Listed below are 11 crystals of four elements together with their effective hole mass, volume per atom and band gap. The values come from r2SCAN calculations performed in the unnamed plane-wave code. The mean atomic mass is not a calculated result but follows directly from the chemical formula.

\begin{tabular}{lrrrr}
\hline
crystal & mean atomic mass (u) & hole mass (mₑ) & volume per atom (Å³) & band gap (eV) \\
\hline
KScHf2O6 (I-42m) & 53.7 & 1.2 & 12.627 & 3.626 \\
Zn4SiGe3N8 (P1) & 38.7 & 1.2 & 11.651 & 2.425 \\
In2SiGeO7 (Imma) & 40.2 & 4.4 & 10.018 & 2.275 \\
Zn2AlCuS4 (I-42m) & 43.7 & 0.8 & 18.961 & 2.196 \\
MgGa2TeSe3 (P1) & 75.5 & 0.4 & 27.371 & 2.194 \\
CaGaAsO (P6\_3mc) & 50.2 & 0.2 & 18.861 & 2.095 \\
Al2Ga3InP6 (C2) & 47.0 & 0.3 & 21.197 & 1.875 \\
Sc2AlInN4 (R-3m) & 36.0 & 0.7 & 10.920 & 1.790 \\
Al3Ga3Sb2As4 (Cm) & 69.4 & 0.2 & 24.806 & 1.067 \\
Hf4PdPt3Ge4 (P-43m) & 141.3 & 0.3 & 19.183 & 1.006 \\
ZnCd5Te4Se2 (P3m1) & 108.0 & 0.3 & 31.945 & 0.753 \\
\hline
\end{tabular}

The largest band gap in the table belongs to KScHf2O6 (3.626 eV), and the smallest to ZnCd5Te4Se2 (0.753 eV). In general, the effective hole mass rises with the band gap, though not in every case. One departure concerns CaGaAsO and Hf4PdPt3Ge4. The band gap is 2.095 eV for CaGaAsO and 1.006 eV for Hf4PdPt3Ge4, while the effective hole mass is 0.2 mₑ and 0.3 mₑ respectively, so the effective hole mass of CaGaAsO is smaller despite the larger band gap. A further exception is Al3Ga3Sb2As4 compared with ZnCd5Te4Se2: the band gap of Al3Ga3Sb2As4 is larger (1.067 eV against 0.753 eV), yet its effective hole mass is smaller (0.2 mₑ against 0.3 mₑ). The 3 crystals that contain oxygen have a mean band gap of 2.665 eV, compared with 1.663 eV for the others.